This table holds electron affinity, mean nearest-neighbour distance and band gap of 17 films with (11-20) faces. None of it is measured. I calculated everything with HSE06 in the unnamed code.

```
crystal	crystal structure	film	electron affinity (eV)	mean nearest-neighbour distance (Å)	band gap (eV)
CdCN2(11-20)	R-3m	12.3 Å	2.236	1.49	3.327
Hf2CN4(11-20)	P-3m1	5.3 Å	2.890	1.70	2.543
CoAs2O6(11-20)	P-31m	4.8 Å	5.104	1.76	3.479
GaBiTeO6(11-20)	P312	5.2 Å	4.321	1.88	3.809
BaNiF6(11-20)	R-3m	11.0 Å	6.589	1.89	3.866
Sc6TeO12(11-20)	R-3	9.2 Å	1.546	1.96	4.659
La2MgMnO6(11-20)	R-3	8.2 Å	3.812	1.97	3.123
CdSnO3(11-20)	R3c	5.5 Å	4.653	2.04	2.377
Mg3N2(11-20)	R-3c	10.8 Å	1.924	2.05	1.365
SnPb3O6(11-20)	R-3	11.9 Å	3.800	2.09	1.933
MgZn2P2(11-20)	P-3m1	5.9 Å	3.996	2.45	1.313
In4AsP3(11-20)	P3m1	8.4 Å	3.669	2.53	2.059
GaCdSbSe(11-20)	R3m	10.8 Å	3.723	2.54	1.702
ZnTe(11-20)	P6_422	9.2 Å	3.874	2.62	1.310
BaAgP(11-20)	P6_3/mmc	8.9 Å	2.397	2.73	1.094
MgTe(11-20)	NiAs type	8.4 Å	3.734	2.86	2.579
CsIBr2(11-20)	R-3m	16.1 Å	3.654	2.98	2.948
```

In this table the band gap does not follow the electron affinity in any clear way. The electron affinity hardly differs between La2MgMnO6(11-20) (3.812 eV) and ZnTe(11-20) (3.874 eV). The band gap does: 3.123 eV against 1.310 eV. Of all entries, BaNiF6(11-20) has the largest electron affinity (6.589 eV) and Sc6TeO12(11-20) the smallest (1.546 eV). 3 crystals contain nitrogen. Their electron affinity averages 2.350 eV, against 3.919 eV for the remaining ones.